This table holds calculated transverse speed of sound and mean nearest-neighbour distance for 7 crystals that contain silicon, obtained with PBE in GPAW 26.7.0.

```
crystal        structure  transverse speed of sound (km/s)  mean nearest-neighbour distance (Å)
TaNiSi      half-Heusler                              2.72                                2.455
Zn2SiGeAs4           I-4                              2.87                                2.428
NbNiSi      half-Heusler                              3.30                                2.454
VNiSi       half-Heusler                              3.64                                2.377
TiSiC2            P6_3mc                              4.68                                1.928
Si3N4             P6_3/m                              6.15                                1.750
SiC2                P3m1                              7.84                                1.728
```

Where the mean nearest-neighbour distance was larger, the transverse speed of sound was usually lower. One exception was NbNiSi: its mean nearest-neighbour distance was larger than that of Zn2SiGeAs4 (2.454 Å against 2.428 Å), yet its transverse speed of sound was higher (3.30 km/s against 2.87 km/s). Along VNiSi 3.64 km/s, NbNiSi 3.30 km/s, TaNiSi 2.72 km/s, with one element stepping down its group, each step lowered the transverse speed of sound. At the top of the range in transverse speed of sound stood SiC2 with 7.84 km/s, and at the bottom TaNiSi with 2.72 km/s.